A computational survey of volume per atom and density in elemental crystals

Using VASP at the SCAN level, we have calculated the volume per atom and density of 9 elemental crystals. The results are collected in the table below.

| crystal | volume per atom (Å³) | density (g/cm³) |
|---|---|---|
| Ir (fcc) | 13.60 | 23.47 |
| Pd (bcc) | 14.73 | 12.00 |
| Ca (bcc) | 43.55 | 1.53 |
| Lu (bcc) | 28.00 | 10.38 |
| Ru (hcp) | 13.38 | 12.54 |
| Mg (I4/mmm) | 22.74 | 1.77 |
| Os (hcp) | 13.68 | 23.09 |
| Ag (bcc) | 17.14 | 10.45 |
| Cd (bcc) | 21.63 | 8.63 |

Values of the density range from 1.53 g/cm³ for Ca to 23.47 g/cm³ for Ir. A larger volume per atom is, for the most part, accompanied by a lower density. One exception is Ir relative to Ru. The volume per atom is 13.60 Å³ for Ir and 13.38 Å³ for Ru, but the density of Ir, 23.47 g/cm³, is higher than the 12.54 g/cm³ of Ru. That Ir is denser than Ru while having the larger volume per atom follows from its heavier atoms: the mean atomic mass is 192.2 u for Ir and 101.1 u for Ru. The volume per atom of Ir (13.60 Å³) is very close to that of Ru (13.38 Å³), whereas their densities are distinctly different, at 23.47 g/cm³ and 12.54 g/cm³ respectively.